## Table of distance to the site's neighbours and change in volume per atom for phosphorus-doped crystals

Data: distance to the site's neighbours and change in volume per atom of 7 phosphorus-doped crystals, each value calculated in Quantum ESPRESSO with PBE+D3(BJ).

| crystal | crystal structure | defect | mean distance to neighbours (Å) | change in volume (%) |
|---|---|---|---|---|
| SeO2 | Pmc2_1 | P-doped, cell of 24 atoms | 2.2947 | 5.6 |
| In4Te2SeS | P3m1 | P-doped, cell of 32 atoms | 2.5589 | −0.6 |
| BiSbTe2S | R3m | P-doped, cell of 35 atoms | 2.8781 | −0.8 |
| GaInSe2 | R3m | P-doped, cell of 28 atoms | 2.4968 | −1.6 |
| Hg3SeS2 | C2 | P-doped, cell of 24 atoms | 2.4253 | −1.9 |
| GaIn3Te2Se2 | P3m1 | P-doped, cell of 32 atoms | 2.4309 | −2.0 |
| InTe | P6_3/mmc | P-doped, cell of 32 atoms | 2.5476 | −2.2 |

Sorting by the change in volume per atom does not give any clear pattern in the distance to the site's neighbours. In the table, P-doped BiSbTe2S has the largest distance to the site's neighbours, at 2.8781 Å, and P-doped SeO2 has the smallest distance to the site's neighbours, at 2.2947 Å. Of the crystals in the table, 4 contain tellurium. Their mean distance to the site's neighbours is 2.6039 Å, against 2.4056 Å for the remaining ones.